This entry collects 9 crystals that contain ruthenium. For each one, the density and formation energy were calculated with MS1, and the runs were done in VASP 6.6.1.

\begin{tabular}{lrr}
\hline
crystal & density (g/cm³) & formation energy (eV/atom) \\
\hline
Al2Ru (Fddd) & 6.21 & -0.75 \\
Al3Cu2Ru (P4/mmm) & 6.55 & -0.51 \\
Al3Ni2Ru (P4/mmm) & 6.72 & -0.74 \\
Al3Co2Ru (P4/mmm) & 6.89 & -0.70 \\
Al3Rh2Ru (P4/mmm) & 8.13 & -1.10 \\
Ga2Ru (Fddd) & 9.61 & -0.48 \\
In2Ru (Fddd) & 10.09 & 0.02 \\
Cu2Ru (Immm) & 10.38 & 0.33 \\
RuMo (Pmma) & 11.28 & 0.08 \\
\hline
\end{tabular}

By and large, the density and the formation energy rise together here: where the density is higher, the formation energy is usually higher too. Compare Al3Rh2Ru with Al3Cu2Ru. The density is 8.13 g/cm³ for Al3Rh2Ru and 6.55 g/cm³ for Al3Cu2Ru, so Al3Rh2Ru has the higher density. Even so, its formation energy is lower: -1.10 eV/atom against -0.51 eV/atom.